In this section I turn to 11 crystals of four elements. Their shear modulus, bulk modulus, transverse speed of sound and density, as listed below, come from calculations with MACE-MPA-0 that I carried out in MACE.

\begin{tabular}{lrrrr}
\hline
crystal & shear modulus (GPa) & bulk modulus (GPa) & transverse speed of sound (km/s) & density (g/cm³) \\
\hline
Al6AsP2N3 (P3m1) & 43.92 & 113 & 3.80 & 3.0 \\
Li4FeCuO4 (P2/m) & 42.44 & 76 & 3.49 & 3.5 \\
GaInSbP (Pmm2) & 23.80 & 53 & 2.18 & 5.0 \\
Cu2Ag2SO (Cmm2) & 4.09 & 60 & 0.86 & 5.6 \\
Mn6AlGaC2 (Fm-3m) & 95.46 & 164 & 3.82 & 6.5 \\
HfSiSn2O8 (Cmmm) & 106.63 & 196 & 3.91 & 7.0 \\
Hg8Te3Se2S3 (Pm) & 13.33 & 39 & 1.35 & 7.3 \\
LaYRu6B4 (P6/mmm) & 67.30 & 180 & 2.75 & 8.9 \\
TaNb2CN2 (P-6m2) & 115.70 & 327 & 3.37 & 10.2 \\
LiAuIr2O6 (R3) & 45.31 & 169 & 2.10 & 10.3 \\
ErCoAuB2 (I-4m2) & 77.31 & 164 & 2.56 & 11.8 \\
\hline
\end{tabular}

The highest shear modulus in the table belongs to TaNb2CN2 and the lowest to Cu2Ag2SO. I find that bulk modulus and shear modulus tend to rise together: where the bulk modulus is higher, the shear modulus is usually higher as well. Consider LaYRu6B4 and Mn6AlGaC2. The bulk modulus is 180 GPa for LaYRu6B4 and 164 GPa for Mn6AlGaC2, so LaYRu6B4 has the higher bulk modulus. Its shear modulus, however, is lower: 67.30 GPa, as against 95.46 GPa.